Results for point defects in crystals that contain oxygen: distance to the site's neighbours and change in volume per atom

The table below holds the distance to the site's neighbours and change in volume per atom of 15 point defects in crystals that contain oxygen. All values were calculated with MACE-MPA-0 in MACE.

| crystal | crystal structure | defect | mean distance to neighbours (Å) | change in volume (%) |
|---|---|---|---|---|
| CdO | rock salt | 12.5% Cr | 2.170 | -1.76 |
| Ba2SrTi3O9 | P3m1 | Fe-doped, cell of 30 atoms | 1.975 | -0.65 |
| Ba2ZrTiO6 | Fm-3m | Ni-doped, cell of 40 atoms | 2.062 | 0.10 |
| CaSb2O6 | P-31m | As-doped, cell of 72 atoms | 1.889 | -0.85 |
| AlGaO3 | Cm | Pb-doped, cell of 30 atoms | 2.235 | 4.39 |
| FeBO3 | R-3c | Mn-doped, cell of 40 atoms | 2.140 | 0.76 |
| MgZn2O3 | Imm2 | Ga-doped, cell of 30 atoms | 1.898 | 0.24 |
| NbInO4 | P2/c | Se-doped, cell of 24 atoms | 2.479 | 6.67 |
| MgZnO2 | R3m | Al-doped, +3% biaxial strain in the (0001) plane, cell of 28 atoms | 1.822 | -0.36 |
| BaZrO3 | P4/mmm | 5.56% Cl, +1.5% biaxial strain in the (001) plane | 2.420 | 0.65 |
| Li2ZrTeO6 | R3 | Zn-doped, cell of 40 atoms | 2.018 | 0.95 |
| Mg2Zn3O5 | Cm | Ga-doped, cell of 30 atoms | 1.901 | 0.26 |
| TiO2 | P6_222 | N-doped, cell of 27 atoms | 1.837 | -1.85 |
| TiSi2O6 | C222 | 4.17% N | 1.652 | -0.68 |
| ZrO2 | Pca2_1 | 25% Ca | 2.387 | 5.56 |

- Of the crystals listed, Se-doped NbInO4 has the largest distance to the site's neighbours, at 2.479 Å, and TiSi2O6 with 4.17% N the smallest distance to the site's neighbours, at 1.652 Å.
- On the whole, the change in volume per atom rises with the distance to the site's neighbours, though not in every case.
- An exception is CdO with 12.5% Cr: its distance to the site's neighbours is larger than that of Ga-doped MgZn2O3 (2.170 Å against 1.898 Å), yet its change in volume per atom is smaller (-1.76 % against 0.24 %).
- The mean distance to the site's neighbours is 1.881 Å for the 4 crystals that contain titanium and 2.124 Å for all others.
- BaZrO3 with 5.56% Cl and ZrO2 with 25% Ca have nearly the same distance to the site's neighbours, 2.420 Å and 2.387 Å, but clearly different values of change in volume per atom, 0.65 % and 5.56 %.